The table below lists the volume per atom and density of 11 crystals with the bcc structure, all calculated with r2SCAN in VASP.

```
crystal  volume per atom (Å³)  density (g/cm³)
Rh                      14.16            12.07
Zn                      14.46             7.51
Os                      14.54            21.73
Ir                      14.82            21.54
Nb                      18.01             8.57
Sn                      26.78             7.36
Yb                      33.51             8.57
La                      38.56             5.98
Sr                      55.71             2.61
Ba                      66.15             3.45
Cs                     122.48             1.80
```

On the whole, the density and the volume per atom move in opposite directions: a higher density tends to come with a smaller volume per atom. Os and Rh go the other way. Although the density of Os (21.73 g/cm³) is higher than that of Rh (12.07 g/cm³), the volume per atom of Os (14.54 Å³) is larger than that of Rh (14.16 Å³). With a mean atomic mass of 190.23 u against 102.91 u for Rh, the atoms of Os are heavy enough to make it the denser of the two, despite the larger volume per atom of Os. Ir and Zn also go against the trend: the density of Ir is higher (21.54 g/cm³ against 7.51 g/cm³), yet its volume per atom is larger (14.82 Å³ against 14.46 Å³). Ir has the larger volume per atom, yet it is still the denser crystal. That comes down to atomic mass: on average its atoms weigh 192.22 u, while those of Zn weigh 65.38 u. The volume per atom ranges from 14.16 Å³ for Rh up to 122.48 Å³ for Cs.